In the following table you will find 10 films that contain scandium together with their mean nearest-neighbour distance and minimum direct gap. All of these numbers were calculated with HSE06 in the unnamed plane-wave code.

```
crystal	crystal structure	film	mean nearest-neighbour distance (Å)	minimum direct gap (eV)
Sc2TeS2(010)	Immm	5.1 Å	2.5360	2.7
CuScO2(11-20)	R-3m	6.4 Å	1.8694	3.6
ScInS2(11-20)	P6_3/mmc	5.5 Å	2.5770	2.0
Sc6TeO12(10-11)	R-3	11.8 Å	1.9516	4.8
ScHfTaO6(100)	P4_2nm	4.8 Å	1.9095	5.7
ScTaO4(110)	P2/c	3.7 Å	1.9371	5.4
ScZrTaO6(100)	P4_2nm	7.2 Å	1.9507	5.2
ScVO4(101)	I4_1/a	4.4 Å	1.7447	5.1
ScInSe2(11-20)	R3m	7.6 Å	2.6382	1.5
Sr2ScBiO6(11-20)	R-3	8.7 Å	2.0961	2.8
```

- Of all the crystals here, ScInSe2(11-20) has the largest mean nearest-neighbour distance (2.6382 Å), while ScVO4(101) has the smallest (1.7447 Å).
- Crystals with a larger mean nearest-neighbour distance mostly have a smaller minimum direct gap.
- ScZrTaO6(100) and CuScO2(11-20) go against this: with 1.9507 Å against 1.8694 Å, ScZrTaO6(100) has the larger mean nearest-neighbour distance, while its minimum direct gap (5.2 eV) is larger than that of CuScO2(11-20) (3.6 eV).
- The tendency is likewise broken by ScHfTaO6(100) and ScVO4(101): the mean nearest-neighbour distance is larger for ScHfTaO6(100) (1.9095 Å) than for ScVO4(101) (1.7447 Å), but the minimum direct gap is larger for ScHfTaO6(100) (5.7 eV) than for ScVO4(101) (5.1 eV).